Table of formation energy and volume per atom for crystals of space group R3m

For 10 crystals of space group R3m, the table gives the formation energy and volume per atom calculated with r2SCAN in VASP.

```
crystal     formation energy (eV/atom)  volume per atom (Å³)
BiSb7                            0.003                  32.4
ZrPbPI                          -0.641                  29.9
ZrGe5Sn4                         0.133                  29.0
Al5As2P3                        -0.694                  21.4
K2IBrO6                         -0.904                  17.3
Nb3WMo3                          0.316                  17.1
Be4CdS5                         -1.040                  16.4
LuGe3H3O6                       -1.483                  14.5
Zr4N3                           -1.706                  13.9
ZrTi2Nb2N5                      -1.629                  10.5
```

With 32.4 Å³, BiSb7 has the largest volume per atom listed, while ZrTi2Nb2N5 has the smallest at 10.5 Å³. In most cases, the crystals whose formation energy is higher also have a larger volume per atom. Not every pair follows this. For Nb3WMo3, the formation energy is higher than for ZrPbPI (0.316 eV/atom against -0.641 eV/atom), but the volume per atom is smaller (17.1 Å³ against 29.9 Å³).